Table of defect formation energy, outward shift of the neighbours and maximum shift of a host atom for platinum vacancies

For 7 platinum vacancies, we calculated the defect formation energy, outward shift of the neighbours and maximum shift of a host atom with r2SCAN in the unnamed plane-wave code, and the results are gathered in the table below.

| crystal | crystal structure | defect | defect formation energy (eV) | mean outward shift of neighbours (Å) | max. shift of a host atom (Å) |
|---|---|---|---|---|---|
| ZrPt3Si4 | Pm | Pt vacancy (site 1 of 3), cell of 31 atoms | 1.27 | -0.18 | 1.5 |
| Pt2Si3 | P6_3/mmc | Pt vacancy, cell of 29 atoms | 2.54 | -0.13 | 0.7 |
| Ti2NiPtSi2 | Pmn2_1 | Pt vacancy, cell of 23 atoms | 3.09 | -0.06 | 0.2 |
| Zn3Al2Pt3 | Pm | Pt vacancy (site 2 of 3), cell of 31 atoms | 1.69 | -0.01 | 0.2 |
| Ga7Pt3 | Im-3m | Pt vacancy, cell of 39 atoms | 2.63 | -0.10 | 0.2 |
| PdPt2 | I4/mmm | Pt vacancy, cell of 26 atoms | 0.93 | -0.06 | 0.1 |
| AuPt | P4/mmm | Pt vacancy, cell of 31 atoms | 0.54 | -0.04 | 0.1 |

The largest outward shift of the neighbours in the table belongs to the Pt vacancy in Zn3Al2Pt3 (-0.01 Å). The smallest outward shift of the neighbours belongs to the Pt vacancy in ZrPt3Si4 (-0.18 Å). There is a general tendency for the maximum shift of a host atom to be smaller in crystals whose outward shift of the neighbours is larger. Compare the Pt vacancy in Zn3Al2Pt3 with the Pt vacancy in PdPt2. Although the outward shift of the neighbours of the Pt vacancy in Zn3Al2Pt3 (-0.01 Å) is larger than that of the Pt vacancy in PdPt2 (-0.06 Å), the maximum shift of a host atom of the Pt vacancy in Zn3Al2Pt3 (0.2 Å) is larger than that of the Pt vacancy in PdPt2 (0.1 Å). The mean outward shift of the neighbours is -0.12 Å among the 3 crystals that contain silicon and -0.05 Å among the rest. The defects are neutral, and their energies refer to atoms exchanged with the pure elements.